This entry holds the electron affinity, surface energy and ionisation energy of 13 films with (001) faces, as calculated with PBEsol in VASP.

| crystal | crystal structure | film | electron affinity (eV) | surface energy (J/m²) | ionisation energy (eV) |
|---|---|---|---|---|---|
| Cs2O(001) | Pnnm | 8.4 Å | 1.32 | 0.2 | 1.452 |
| BaSiN2(001) | Cmce | 3.8 Å | 1.49 | 1.3 | 2.879 |
| YInN2(001) | I4_1/amd | 11.6 Å | 3.79 | 1.1 | 3.838 |
| Ti2C(001) | Fd-3m | 4.3 Å | 3.83 | 2.1 | 3.852 |
| HfTiO4(001) | P2_1 | 10.2 Å | 1.68 | 2.7 | 4.175 |
| RbFeS2(001) | C2/c | 9.5 Å | 4.40 | 0.6 | 4.528 |
| MgZnO2(001) | I4_1/amd | 10.6 Å | 3.15 | 0.9 | 4.535 |
| PdPtSe4(001) | P2_1/c | 11.8 Å | 4.48 | 0.6 | 4.660 |
| AlN(001) | rock salt | 12.2 Å | 1.40 | 1.6 | 4.824 |
| HfSe2(001) | P2_1/c | 16.2 Å | 4.53 | 0.7 | 5.351 |
| WPbS4(001) | I4_1/a | 3.9 Å | 4.88 | 0.1 | 5.956 |
| TiO2(001) | Pnma | 18.0 Å | 3.98 | 0.8 | 6.643 |
| SiO2(001) | rutile | 6.7 Å | 4.48 | 3.0 | 6.836 |

The highest ionisation energy in the table belongs to SiO2(001) (6.836 eV), the lowest to Cs2O(001) (1.452 eV). Crystals with a larger electron affinity tend to have a higher ionisation energy as well, though not in every case.

Ti2C(001) and AlN(001) go against this tendency. Ti2C(001) has the larger electron affinity (3.83 eV against 1.40 eV), yet its ionisation energy is lower (3.852 eV against 4.824 eV). The electron affinity hardly separates RbFeS2(001) (4.40 eV) from SiO2(001) (4.48 eV), while the ionisation energy does: 4.528 eV compared with 6.836 eV.